This table covers 6 films with (0001) faces. It gives their electron affinity, ionisation energy and minimum direct gap, calculated with r2SCAN+D4. The program was VASP. The atomic positions and cells were relaxed with PBEsol before this step.

| crystal | crystal structure | film | electron affinity (eV) | ionisation energy (eV) | minimum direct gap (eV) |
|---|---|---|---|---|---|
| In2O3(0001) | R-3c | 9.7 Å | 4.8 | 6.78 | 1.96 |
| LaCl3(0001) | P6_3/m | 8.6 Å | 2.9 | 7.38 | 4.53 |
| Si3N4(0001) | P6_3/m | 7.3 Å | 3.6 | 6.00 | 2.36 |
| Rb3Sb(0001) | P6_3/mmc | 22.3 Å | 1.6 | 2.07 | 0.70 |
| SiO2(0001) | P3_221 | 9.1 Å | 4.4 | 8.73 | 4.38 |
| Al2O3(0001) | R-3c | 6.5 Å | 1.5 | 7.45 | 6.00 |

In most cases a higher ionisation energy goes with a larger minimum direct gap. This is a tendency, not a law. An exception: In2O3(0001) has a higher ionisation energy than Si3N4(0001) (6.78 eV against 6.00 eV). Its minimum direct gap is smaller all the same (1.96 eV against 2.36 eV). The minimum direct gap is largest for Al2O3(0001), 6.00 eV, and smallest for Rb3Sb(0001), 0.70 eV.